Mean nearest-neighbour distance and surface energy of films with (100) faces

For 14 films with (100) faces, the table gives the mean nearest-neighbour distance and surface energy, as calculated with MACE-MPA-0 in MACE 0.3.16.

```
crystal,crystal structure,film,mean nearest-neighbour distance (Å),surface energy (J/m²)
LiGaS2(100),Pna2_1,16.4 Å,2.30,0.480
Ba2Cu3O5(100),Cmmm,7.9 Å,2.03,0.550
Ga2AsP(100),Pmn2_1,3.9 Å,2.35,0.590
BaPbO3(100),I4/mcm,6.0 Å,2.24,0.604
ZrHfO4(100),Cmmm,13.8 Å,2.04,0.800
LaMnSi(100),P4/nmm,8.0 Å,2.49,0.843
HfTiO4(100),P-42_1m,7.1 Å,1.92,0.858
PtIrGe2(100),Pmn2_1,5.5 Å,2.46,1.292
TaNiSi2(100),Pmn2_1,4.1 Å,2.37,1.432
TiWSi2(100),Pmn2_1,7.9 Å,2.44,1.720
MnGaNi2(100),I4/mmm,5.6 Å,2.50,1.756
CoRuSiGe(100),P2_1,9.2 Å,2.34,1.839
FeNi2Pd(100),I4/mmm,5.4 Å,2.53,2.013
NbSi2(100),I4/mmm,6.6 Å,2.59,2.018
```

The surface energy is highest for NbSi2(100) (2.018 J/m²) and lowest for LiGaS2(100) (0.480 J/m²). Surface energy and mean nearest-neighbour distance mostly rise together: a higher surface energy usually means a larger mean nearest-neighbour distance. An exception: the surface energy of CoRuSiGe(100) is higher than that of LaMnSi(100) (1.839 J/m² against 0.843 J/m²), but its mean nearest-neighbour distance is smaller (2.34 Å against 2.49 Å).